The table lists maximum shift of a host atom, defect formation energy and outward shift of the neighbours for 8 point defects in crystals that contain nickel, calculated with PBE in VASP.

```
crystal,crystal structure,defect,max. shift of a host atom (Å),defect formation energy (eV),mean outward shift of neighbours (Å)
Al2NiAgRu,I4mm,"Ni-on-Ru antisite, cell of 25 atoms",0.1,-0.41,-0.02
TiTaNi4,F-43m,"Ni-on-Ta antisite, cell of 24 atoms",0.3,-0.31,-0.04
NiAs,NiAs type,"Ni vacancy, cell of 31 atoms",0.1,0.72,-0.04
Ni2Pt,CdI2 type,"Ni vacancy, cell of 26 atoms",0.0,1.33,-0.02
Fe2Ni3Pt3,P-4m2,"Ni vacancy (next to 4 Fe, 4 Ni and 4 Pt), cell of 31 atoms",0.0,1.57,-0.02
Hf2NiPtGe2,P-4m2,"Ni vacancy, cell of 23 atoms",0.2,1.88,-0.07
Ni2SbAs,P-6m2,"As-on-Ni antisite, cell of 32 atoms",0.2,1.94,0.12
NiPtIr2Si4,Pm,"Ir vacancy (site 2 of 2), cell of 31 atoms",0.1,2.32,-0.05
```

Of all entries, the Ir vacancy in NiPtIr2Si4 shows the highest defect formation energy (2.32 eV) and the Ni-on-Ru antisite in Al2NiAgRu the lowest (-0.41 eV). Within these crystals, defect formation energy says little about outward shift of the neighbours. Averaged over the 4 crystals that contain platinum, defect formation energy is 1.77 eV. Over the remaining crystals it is 0.48 eV. Defects here carry no charge. Energies are given for atoms exchanged with the pure elements.